Volume per atom and maximum atomic spin moment: values for crystals of space group Fddd

Calculations with PBE+U in VASP supplied the volume per atom and maximum atomic spin moment shown below for 20 crystals of space group Fddd.

\begin{tabular}{lrr}
\hline
crystal & volume per atom (Å³) & max. spin moment of an atom (μB) \\
\hline
ZnNi2P2O8 & 11.4 & 1.79 \\
Fe2HgP2O8 & 12.9 & 3.76 \\
Ba2Na3VO6 & 15.7 & 0.00 \\
CdNi2P2O8 & 12.1 & 1.80 \\
EuCu2P4 & 18.3 & 6.73 \\
Eu2CdSi3 & 24.0 & 6.75 \\
Mg2VAg3O6 & 11.7 & 0.00 \\
Na3Mn2O4 & 14.5 & 4.25 \\
BaEuCuSi3 & 23.8 & 6.73 \\
Ni2Cu2O3 & 12.7 & 1.74 \\
EuMn2C2 & 12.2 & 6.64 \\
GdIn6Au4 & 24.0 & 6.99 \\
V2HgPt2O8 & 14.5 & 0.00 \\
Na3Ca2VO6 & 12.5 & 0.00 \\
Fe2Ag4O5 & 13.8 & 4.20 \\
EuRu2C2 & 14.1 & 6.71 \\
NaMnTlO3 & 12.9 & 4.57 \\
BaGdAl3Au & 25.4 & 6.96 \\
GdIr2B2 & 14.9 & 6.94 \\
K3Mn2BiO6 & 15.0 & 4.61 \\
\hline
\end{tabular}

The volume per atom ranges from 11.4 Å³ for ZnNi2P2O8 to 25.4 Å³ for BaGdAl3Au. Crystals with a larger maximum atomic spin moment tend to have a larger volume per atom as well, although the relation is not strict. The tendency does not hold for EuMn2C2 and Ba2Na3VO6. With a maximum atomic spin moment of 6.64 μB, EuMn2C2 exceeds Ba2Na3VO6 (0.00 μB), while its volume per atom of 12.2 Å³ is smaller than the 15.7 Å³ of Ba2Na3VO6. A mean volume per atom of 21.6 Å³ is found for the 3 crystals that contain barium, and one of 14.8 Å³ for the remainder. Close agreement in maximum atomic spin moment between GdIn6Au4 and GdIr2B2 (6.99 μB against 6.94 μB) is not matched in volume per atom, where the values are 24.0 Å³ and 14.9 Å³.